## Properties of crystals of space group Pmn2_1: volume per atom, density and formation energy

Calculations with r2SCAN, performed in VASP, provide the volume per atom, density and formation energy of the 7 crystals of space group Pmn2_1 shown below.

```json
[
  {"crystal": "GaAlN2", "volume per atom (Å³)": 10.909, "density (g/cm³)": 4.75, "formation energy (eV/atom)": -1.18},
  {"crystal": "GaAlAs2", "volume per atom (Å³)": 22.830, "density (g/cm³)": 4.48, "formation energy (eV/atom)": -0.54},
  {"crystal": "PtRuSiGe", "volume per atom (Å³)": 14.818, "density (g/cm³)": 11.12, "formation energy (eV/atom)": -0.56},
  {"crystal": "GaAlP2", "volume per atom (Å³)": 20.384, "density (g/cm³)": 3.23, "formation energy (eV/atom)": -0.63},
  {"crystal": "ZrNbO4", "volume per atom (Å³)": 12.399, "density (g/cm³)": 5.54, "formation energy (eV/atom)": -3.22},
  {"crystal": "CuAgSb2O4", "volume per atom (Å³)": 14.699, "density (g/cm³)": 6.76, "formation energy (eV/atom)": -0.87},
  {"crystal": "AgGaS2", "volume per atom (Å³)": 21.782, "density (g/cm³)": 4.61, "formation energy (eV/atom)": -0.53}
]
```

In most cases, a crystal with a larger volume per atom than another also has the higher formation energy of the two. Compared with AgGaS2, GaAlAs2 has a larger volume per atom (22.830 Å³ versus 21.782 Å³) but a lower formation energy (−0.54 eV/atom versus −0.53 eV/atom), contrary to the general pattern. Averaged over the 4 crystals that contain gallium, the volume per atom is 18.976 Å³. The remaining crystals give a mean of 13.972 Å³. Values of the volume per atom extend from 22.830 Å³ in the case of GaAlAs2 to 10.909 Å³ in the case of GaAlN2.